**Computed band gap, lattice parameter a and density across crystals with the half-Heusler structure**

Here we compare band gap, lattice parameter a and density for 6 crystals with the half-Heusler structure. The values come from calculations with rev-vdW-DF2, run in VASP. Unlike the other values, the mean atomic mass is not computed. It is read off the formula.

\begin{tabular}{lrrrr}
\hline
crystal & band gap (eV) & mean atomic mass (u) & a (Å) & density (g/cm³) \\
\hline
HfPtSi & 1.28 & 133.9 & 6.07 & 11.91 \\
ScNiSb & 0.25 & 75.1 & 6.08 & 6.66 \\
ZnNiSb & 0.00 & 81.9 & 5.92 & 7.86 \\
ScPdSb & 0.27 & 91.0 & 6.34 & 7.12 \\
ScPtSb & 0.64 & 120.6 & 6.36 & 9.35 \\
InNiSb & 0.00 & 98.4 & 6.26 & 8.01 \\
\hline
\end{tabular}

- As a rule, a higher mean atomic mass goes with a larger band gap. Some crystals may not follow it.
- One exception is InNiSb compared with ScNiSb. The mean atomic mass of InNiSb is higher (98.4 u against 75.1 u). Its band gap, 0.00 eV, is still smaller than the 0.25 eV of ScNiSb.
- A mean band gap of 0.08 eV holds for the 3 crystals that contain nickel. The remaining crystals average 0.73 eV.
- In the series ScNiSb 0.25 eV, ScPdSb 0.27 eV, ScPtSb 0.64 eV, only one element is replaced, down the same group. The band gap grows step by step.